The maximum atomic spin moment and density of states near the Fermi level shown below for 7 manganese-doped crystals were calculated with r2SCAN, with every run done in the unnamed plane-wave code. All calculations start from structures previously relaxed with PBE.

```
crystal   crystal structure                                                              defect  max. spin moment of an atom (μB)  DOS within 0.4 eV of the Fermi level (states/eV per atom)
NiRu3                 P-6m2  Mn-doped, +1% biaxial strain in the (0001) plane, cell of 36 atoms                             3.539                                                       0.97
TaFe2              P6_3/mmc                                          Mn-doped, cell of 36 atoms                             3.522                                                       0.81
CrMo3N4               P-6m2                                          Mn-doped, cell of 32 atoms                             3.275                                                       0.48
TaRe                   Cmmm                                          Mn-doped, cell of 32 atoms                             3.227                                                       0.51
Fe                      bcc                                          Mn-doped, cell of 32 atoms                             3.076                                                       0.74
NbCrW2P2               P4mm                                          Mn-doped, cell of 24 atoms                             2.281                                                       0.49
ZnCuO2                P-4m2                                          Mn-doped, cell of 32 atoms                             1.562                                                       0.28
```

Mn-doped NiRu3 has the largest maximum atomic spin moment in the set, at 3.539 μB, while the smallest maximum atomic spin moment belongs to Mn-doped ZnCuO2, at 1.562 μB. On the whole, the larger the maximum atomic spin moment, the higher the density of states near the Fermi level. The rule does not hold for every pair. Although Mn-doped CrMo3N4 has the larger maximum atomic spin moment (3.275 μB, compared with 3.076 μB for Mn-doped Fe), its density of states near the Fermi level of 0.48 states/eV per atom is lower than the 0.74 states/eV per atom of Mn-doped Fe.